### Table of density and volume per atom: crystals that contain oxygen

For 13 crystals that contain oxygen, the density and volume per atom were calculated with SevenNet-0 using SevenNet, and the table gives the results.

| crystal | density (g/cm³) | volume per atom (Å³) |
|---|---|---|
| Sc2TaNbO8 (Pmma) | 5.5 | 12.29 |
| BaHfAl2O6 (Imm2) | 6.9 | 11.18 |
| FeBO3 (R-3c) | 4.1 | 9.31 |
| BaSrZrRuO6 (Pmmm) | 6.1 | 14.06 |
| TeO2 (rutile) | 6.0 | 14.77 |
| SrTi3Pb2O9 (Amm2) | 6.9 | 12.74 |
| MgMn2O4 (I4_1/a) | 4.2 | 11.26 |
| CaCd2PbO4 (P4/mmm) | 7.1 | 15.74 |
| Y4ZnN4O (P-43m) | 5.6 | 14.74 |
| RbClO3 (R3m) | 2.9 | 19.52 |
| TaAlGe2O8 (I-4m2) | 6.2 | 10.78 |
| LaNbO4 (I4_1/a) | 5.6 | 14.53 |
| LiScAs2O7 (C2) | 3.6 | 13.00 |

Of all entries, CaCd2PbO4 reaches the highest density (7.1 g/cm³) and RbClO3 the lowest (2.9 g/cm³). Across the table, the density says little about the volume per atom. Density is the mean atomic mass divided by the volume per atom. With mass in u and volume in Å³, multiplying by 1.6605 gives g/cm³.